Using GPAW 26.7.0 at the rSCAN level, we obtain the minimum direct gaps of 11 crystals that contain gallium, listed in the table. The structures come from a prior relaxation with PBE. The column for the mean atomic mass follows from each formula and needs no calculation.

```
crystal            minimum direct gap (eV)  mean atomic mass (u)
Sc2GaInN4 (P-42m)                      2.2                  41.3
Ga2InP3 (P3m1)                         1.2                  57.9
GaN (wurtzite)                         2.3                  41.9
Al2GaP3 (P3m1)                         2.1                  36.1
Al2GaInN4 (Pm)                         2.0                  36.8
AlGaO3 (Cm)                            3.8                  28.9
GaIn2P3 (I-4m2)                        1.0                  65.4
AlGaSbAs (Pmm2)                        0.6                  73.3
Y2GaInN4 (P-42m)                       0.8                  52.3
GaAlSb2 (P-4m2)                        0.7                  85.1
Al4GaBN6 (P3m1)                        4.0                  22.7
```

Al4GaBN6 has the largest minimum direct gap in the table (4.0 eV), and AlGaSbAs has the smallest minimum direct gap (0.6 eV). Sorting by mean atomic mass, we find that the minimum direct gap mostly falls as the mean atomic mass rises. A comparison of GaN and Al2GaP3 runs against this tendency. GaN has the higher mean atomic mass of the two (41.9 u against 36.1 u), while its minimum direct gap (2.3 eV) is larger than that of Al2GaP3 (2.1 eV).